For 14 crystals that contain palladium, the net spin moment per atom, volume per atom and formation energy below were calculated with PBE using VASP. The formula, not the calculation, gives the mean atomic mass.

| crystal | structure | net moment per atom (μB) | mean atomic mass (u) | volume per atom (Å³) | formation energy (eV/atom) |
|---|---|---|---|---|---|
| Ca4NiPd4As5 | Cmcm | 0.000 | 72.81 | 20.38 | -0.86 |
| Y3FePd4Sn5 | C2/m | 0.174 | 103.21 | 21.13 | -0.68 |
| MnPd3Ge2 | Pnma | 0.000 | 86.58 | 15.25 | -0.41 |
| Mn2Pd3Si2 | Pbam | 1.085 | 69.33 | 14.84 | -0.34 |
| Ni6Pd14Sb7 | R-3 | 0.000 | 99.79 | 16.12 | -0.28 |
| Fe3Pd3Pt2 | P-4m2 | 1.339 | 109.62 | 14.36 | -0.12 |
| FeNi3PdPt3 | P-4m2 | 0.797 | 115.45 | 13.49 | -0.12 |
| CaVPd | Pbcm | 0.000 | 65.81 | 21.13 | -0.12 |
| NiPdBi2 | Amm2 | 0.000 | 145.77 | 20.69 | -0.10 |
| La6Zn4Co12Pd | Im-3m | 0.447 | 82.98 | 17.29 | -0.08 |
| Mn3PdSb12 | P-1 | 0.119 | 108.27 | 25.90 | -0.06 |
| MnFe4Pd2Pt | Pmmm | 1.998 | 85.78 | 13.76 | -0.01 |
| Co2Ni8PdPt | Pm | 0.788 | 74.08 | 11.76 | 0.00 |
| Co2Pd | P6_3/mmc | 1.348 | 74.76 | 12.83 | 0.20 |

Of the crystals, 4 contain platinum. Their mean net spin moment per atom is 1.230 μB, against 0.317 μB for the rest. Where the net spin moment per atom is larger, the volume per atom is mostly smaller. Y3FePd4Sn5 and MnPd3Ge2 run against the tendency. Y3FePd4Sn5 has the larger net spin moment per atom, 0.174 μB against 0.000 μB, yet the larger volume per atom, 21.13 Å³ against 15.25 Å³.